## Calculated band gaps for crystals that contain oxygen

We calculated the band gaps of 15 crystals that contain oxygen with r2SCAN in the unnamed plane-wave code, and the table collects the results. Only the mean atomic mass is taken from the formula. The other values are calculated.

| crystal | structure | band gap (eV) | mean atomic mass (u) |
|---|---|---|---|
| WO3 | P2_1/c | 2.10 | 58 |
| Rh2O3 | R-3c | 0.98 | 51 |
| V2O3 | corundum | 0.00 | 30 |
| SiO2 | P4_2/mnm | 6.53 | 20 |
| SnO2 | P2_1/c | 1.76 | 50 |
| RbAlMo2O8 | P-3m1 | 4.36 | 36 |
| Mg3H4O5 | P-3m1 | 4.63 | 13 |
| MgO | P6_3/mmc | 4.09 | 20 |
| BaScO2F | P4/mmm | 3.62 | 47 |
| EuO | rock salt | 0.00 | 84 |
| CoO | I4/mmm | 0.34 | 37 |
| Ti3O | P6_3/mcm | 0.00 | 40 |
| B2O3 | P3_121 | 7.35 | 14 |
| SiO2 | R-3m | 6.57 | 20 |
| Pb3O4 | Pbam | 1.35 | 98 |

Comparing any two crystals, the one with the higher mean atomic mass usually has the smaller band gap. For WO3 and V2O3, the mean atomic mass is 58 u and 30 u, and the band gap is 2.10 eV and 0.00 eV. Here the crystal with the higher mean atomic mass has the larger band gap, against the tendency.